## Table of volume per atom, density and elastic constant C33 for crystals of space group P3m1 that contain sulfur

Below are the volume per atom, density and elastic constant C33 of 7 crystals of space group P3m1 that contain sulfur. They were calculated, not measured. The method was PBE+D3, and the program was CP2K 2026.2.

| crystal | volume per atom (Å³) | density (g/cm³) | C33 (GPa) |
|---|---|---|---|
| Hg3TeSeS | 30.17 | 7.708 | 73.65 |
| GePbCS | 20.83 | 6.455 | 32.01 |
| Cd2Hg2SeS3 | 26.63 | 6.244 | 83.26 |
| Cd3TeSeS | 29.49 | 5.404 | 76.51 |
| Sn2TeSeS2 | 26.32 | 5.342 | 25.08 |
| Sn4SeS7 | 23.78 | 4.529 | 26.01 |
| CdZnS2 | 22.46 | 4.472 | 121.12 |

The highest elastic constant C33 in the table belongs to CdZnS2, with 121.12 GPa. The lowest belongs to Sn2TeSeS2, with 25.08 GPa. A crystal's elastic constant C33 gives no clear hint of its volume per atom in this set. The 3 crystals that contain cadmium have a mean elastic constant C33 of 93.63 GPa. The others have a mean of 39.19 GPa.